This table gives the gap between filled and empty levels and maximum atomic spin moment of 11 point defects in crystals that contain bromine. All values were calculated with HSE06 using VASP 6.6.1. All calculations used structures that had previously been relaxed with PBEsol.

```json
[
  {"crystal": "RbBr", "crystal structure": "rock salt", "defect": "H interstitial, cell of 33 atoms", "gap between filled and empty levels (eV)": 3.765, "max. spin moment of an atom (μB)": 0.356},
  {"crystal": "Na5BrCl4", "crystal structure": "R-3m", "defect": "H interstitial, cell of 31 atoms", "gap between filled and empty levels (eV)": 3.118, "max. spin moment of an atom (μB)": 0.333},
  {"crystal": "La2Br3Cl3", "crystal structure": "Pm", "defect": "16.7% Se", "gap between filled and empty levels (eV)": 1.545, "max. spin moment of an atom (μB)": 0.509},
  {"crystal": "Cs2IBr", "crystal structure": "P4/mmm", "defect": "Te-doped, cell of 32 atoms", "gap between filled and empty levels (eV)": 1.252, "max. spin moment of an atom (μB)": 0.464},
  {"crystal": "CsBr", "crystal structure": "CsCl type", "defect": "Te-doped, cell of 32 atoms", "gap between filled and empty levels (eV)": 1.230, "max. spin moment of an atom (μB)": 0.462},
  {"crystal": "MgIBr", "crystal structure": "–", "defect": "Te-doped, sheet, cell of 36 atoms", "gap between filled and empty levels (eV)": 0.712, "max. spin moment of an atom (μB)": 0.393},
  {"crystal": "RbKIBr", "crystal structure": "P4/mmm", "defect": "I vacancy, cell of 31 atoms", "gap between filled and empty levels (eV)": 0.504, "max. spin moment of an atom (μB)": 0.009},
  {"crystal": "AuBr", "crystal structure": "–", "defect": "12.5% Te, sheet", "gap between filled and empty levels (eV)": 0.240, "max. spin moment of an atom (μB)": 0.431},
  {"crystal": "K2BrCl", "crystal structure": "P4/mmm", "defect": "Li interstitial, cell of 33 atoms", "gap between filled and empty levels (eV)": 0.000, "max. spin moment of an atom (μB)": 0.005},
  {"crystal": "Cs2SnI5Br", "crystal structure": "I4mm", "defect": "I vacancy (site 2 of 2), cell of 35 atoms", "gap between filled and empty levels (eV)": 0.000, "max. spin moment of an atom (μB)": 0.098},
  {"crystal": "LiCrPBr", "crystal structure": "P3m1", "defect": "Te-doped, cell of 36 atoms", "gap between filled and empty levels (eV)": 0.000, "max. spin moment of an atom (μB)": 3.270}
]
```

The maximum atomic spin moments show no clear dependence on the gaps between filled and empty levels in this table.